The numbers below are calculated, not measured. They give outward shift of the neighbours, maximum shift of a host atom and defect formation energy for 10 point defects in crystals that contain tin, from SevenNet-0+D3(BJ) runs in SevenNet 0.13.0.

| crystal | crystal structure | defect | mean outward shift of neighbours (Å) | max. shift of a host atom (Å) | defect formation energy (eV) |
|---|---|---|---|---|---|
| HfSnO4 | Cmmm | O vacancy (next to 2 Hf and 1 Sn), −0.75% biaxial strain in the (001) plane, cell of 23 atoms | −0.101 | 0.68 | 5.2 |
| GeSn3O8 | Cmmm | O vacancy (site 2 of 3), cell of 23 atoms | −0.057 | 0.18 | 4.2 |
| Sn2Se3S | P3m1 | S-on-Sn antisite (next to 6 Se), cell of 24 atoms | −0.041 | 0.15 | 2.1 |
| ZnCdSn2O6 | R3 | O vacancy (4-fold site), cell of 39 atoms | −0.006 | 0.26 | 3.8 |
| SnSe2 | CdI2 type | Sn-on-Se antisite, cell of 27 atoms | 0.040 | 0.14 | 1.7 |
| BaSn2PbO6 | Amm2 | Pb-on-Sn antisite, cell of 30 atoms | 0.062 | 0.22 | 2.8 |
| Hf3SnO8 | P-43m | O vacancy (3-fold site), cell of 23 atoms | 0.089 | 0.62 | 4.6 |
| Cd2SnO4 | Pbam | Cd vacancy, cell of 27 atoms | 0.145 | 0.66 | 4.2 |
| Si2GeSnO8 | Cmmm | Si vacancy, cell of 23 atoms | 0.154 | 0.27 | 14.1 |
| TiSnS4 | P-3m1 | S vacancy (next to 3 Ti), cell of 23 atoms | 0.251 | 0.26 | 2.1 |

There is a rough trend. A larger maximum shift of a host atom mostly comes with a higher defect formation energy. Compare the S vacancy in TiSnS4 with the O vacancy in GeSn3O8. The S vacancy in TiSnS4 has a larger maximum shift of a host atom (0.26 Å against 0.18 Å). Its defect formation energy, though, is lower: 2.1 eV against 4.2 eV. The highest defect formation energy in the table belongs to the Si vacancy in Si2GeSnO8 (14.1 eV). The lowest belongs to the Sn-on-Se antisite in SnSe2 (1.7 eV).

The energies are for neutral defects, with atoms exchanged with the pure elements.